The table collects the calculated minimum optical phonon frequency, maximum zone-centre phonon frequency without LO shift and formation energy of 16 crystals of space group Pm, obtained with MACE-MPA-0 as implemented in MACE.

<table>
<tr><th>crystal</th><th>min. optical phonon at Γ (cm⁻¹)</th><th>max. phonon at Γ, no LO shift (cm⁻¹)</th><th>formation energy (eV/atom)</th></tr>
<tr><td>Mg2GaIn2Hg</td><td>21</td><td>198.37</td><td>−0.0742</td></tr>
<tr><td>AlGa2As2N</td><td>61</td><td>460.36</td><td>−0.3061</td></tr>
<tr><td>Pt5RuSiGe2</td><td>32</td><td>352.89</td><td>−0.3995</td></tr>
<tr><td>Ta4NbW3C4</td><td>76</td><td>567.04</td><td>−0.4078</td></tr>
<tr><td>MgHg3Se4</td><td>19</td><td>246.05</td><td>−0.4633</td></tr>
<tr><td>Zn3HgTe2Se2</td><td>31</td><td>193.58</td><td>−0.4835</td></tr>
<tr><td>HfTi2NiSi4</td><td>102</td><td>400.75</td><td>−0.5940</td></tr>
<tr><td>Al4CoNiPt2</td><td>77</td><td>354.01</td><td>−0.7617</td></tr>
<tr><td>Sc2GaAsN4</td><td>82</td><td>658.08</td><td>−0.8276</td></tr>
<tr><td>Hf4PtSi3</td><td>79</td><td>344.91</td><td>−0.8851</td></tr>
<tr><td>YSc2Ga3N6</td><td>−159</td><td>586.98</td><td>−0.9119</td></tr>
<tr><td>MgZn2SnO4</td><td>70</td><td>503.54</td><td>−1.6917</td></tr>
<tr><td>ZnSiH2O4</td><td>143</td><td>2713.05</td><td>−1.8089</td></tr>
<tr><td>Zr2TiPb3O9</td><td>−49</td><td>714.41</td><td>−2.5406</td></tr>
<tr><td>ZrHf2Pb3O9</td><td>−40</td><td>731.64</td><td>−2.6844</td></tr>
<tr><td>BaZr2PbO6</td><td>−27</td><td>720.52</td><td>−2.9886</td></tr>
</table>

In most cases, the formation energy is lower where the maximum zone-centre phonon frequency without LO shift is higher. One deviation is seen for Ta4NbW3C4 compared with Hf4PtSi3: the maximum zone-centre phonon frequency without LO shift is higher for Ta4NbW3C4 (567.04 cm⁻¹) than for Hf4PtSi3 (344.91 cm⁻¹), whereas the formation energy of Ta4NbW3C4 (−0.4078 eV/atom) is higher than that of Hf4PtSi3 (−0.8851 eV/atom). A mean formation energy of −2.7379 eV/atom is obtained for the 3 crystals that contain zirconium, and one of −0.7396 eV/atom for the rest. By convention, imaginary phonon frequencies are reported here with a negative sign. Any such value means that the structure is not stable in this form.